# Table of density, elastic constant C33 and elastic constant C44 for crystals that contain oxygen

Listed here are 7 crystals that contain oxygen with their density, elastic constant C33 and elastic constant C44, calculated at the PBEsol level using VASP 6.6.1.

```
crystal,structure,density (g/cm³),C33 (GPa),C44 (GPa)
Sn2SeO3,R-3m,5.92,159,44.82
GaCu2BiO4,P-3m1,7.14,361,17.61
Na2WSnO6,R-3,6.27,231,35.29
BeSeO4,I-4,3.21,67,28.97
MgZnO2,P-4m2,4.26,149,69.44
SrZrO2,R3m,4.67,100,30.83
InCu3O2,R-3m,6.05,88,4.44
```

Among these crystals, the density reaches its maximum of 7.14 g/cm³ for GaCu2BiO4 and its minimum of 3.21 g/cm³ for BeSeO4. The table shows a general trend of higher elastic constants C33 in crystals with higher densities. InCu3O2 does not fit this tendency: its density is higher than that of MgZnO2 (6.05 g/cm³ against 4.26 g/cm³), yet its elastic constant C33 is lower (88 GPa against 149 GPa).